The values in the table are computed ones: the bulk modulus, elastic constant C33 and density of 19 crystals that contain vanadium, from PET-OMat-S runs in UPET 0.3.1.

| crystal | structure | bulk modulus (GPa) | C33 (GPa) | density (g/cm³) |
|---|---|---|---|---|
| VCr3Te6 | R-3 | 45.08 | 72.5 | 6.50 |
| Sr2VMnO6 | P4/mmm | 126.24 | 141.6 | 5.21 |
| Li7VO6 | R3 | 94.02 | 162.2 | 2.62 |
| Ti3V3Si2Ge | P-62m | 156.50 | 183.0 | 5.30 |
| Li2VZnO4 | P-6m2 | 111.24 | 184.1 | 3.77 |
| VIn3O6 | R3 | 160.12 | 210.4 | 6.47 |
| VGaO3 | R32 | 194.99 | 277.4 | 5.37 |
| VFeNi3Pt3 | P-4m2 | 204.46 | 281.4 | 13.71 |
| Ta4V6SiPb | P-3m1 | 178.43 | 294.0 | 11.16 |
| Hf2V4C5 | R-3m | 232.51 | 318.4 | 8.09 |
| NbVO4 | I4_1md | 193.89 | 346.1 | 4.94 |
| ZrV4N5 | R-3m | 266.45 | 388.0 | 6.43 |
| TaVC | P3m1 | 220.90 | 397.0 | 10.81 |
| TaVMoC2 | R3m | 255.76 | 423.6 | 10.11 |
| ZrVC2 | P-6m2 | 189.80 | 452.3 | 5.26 |
| Ta3V2CrC6 | P-6 | 267.31 | 574.3 | 9.77 |
| TaVC2 | P4/mmm | 299.46 | 630.5 | 10.32 |
| TiVCN | P3m1 | 274.48 | 737.1 | 5.44 |
| VMo3N4 | P-3m1 | 349.03 | 743.2 | 8.39 |

Sorted from the highest bulk modulus to the lowest bulk modulus, the list starts with VMo3N4 at 349.03 GPa and ends with VCr3Te6 at 45.08 GPa. There is a tendency in the table: a higher bulk modulus mostly comes with a higher elastic constant C33. An example that breaks the trend is Hf2V4C5, which has a higher bulk modulus than ZrVC2 (232.51 GPa and 189.80 GPa) but an elastic constant C33 that is lower (318.4 GPa and 452.3 GPa). If we split the table into the 3 crystals that contain nitrogen and the rest, the mean bulk modulus comes out at 296.65 GPa and 183.17 GPa respectively.